Values for distance to the site's neighbours and change in volume per atom of 6 point defects in crystals that contain nitrogen come from PBE calculations run in VASP 6.6.1.

| crystal | crystal structure | defect | mean distance to neighbours (Å) | change in volume (%) |
|---|---|---|---|---|
| MgHfN2 | I-42d | Ga-doped, cell of 32 atoms | 2.0025 | −1.3 |
| AlGa7P6N2 | R3m | 14.3% Zn | 2.0139 | −1.1 |
| Hf6NbN7 | R-3m | 14.3% O | 2.3333 | 0.4 |
| In4SbP2N | P-4m2 | As-doped, cell of 32 atoms | 2.6401 | 0.7 |
| Hf6CN5 | P-3m1 | S-doped, cell of 36 atoms | 2.4987 | 2.6 |
| ZrTiVN3 | P-3m1 | 16.7% S | 2.6549 | 8.5 |

Where the distance to the site's neighbours is larger, the change in volume per atom is mostly larger as well. One exception is As-doped In4SbP2N. Its distance to the site's neighbours is larger than that of S-doped Hf6CN5 (2.6401 Å vs 2.4987 Å), but its change in volume per atom is smaller (0.7 % vs 2.6 %). At 8.5 %, the change in volume per atom of ZrTiVN3 with 16.7% S is the largest here. The change in volume per atom of Ga-doped MgHfN2, −1.3 %, is the smallest.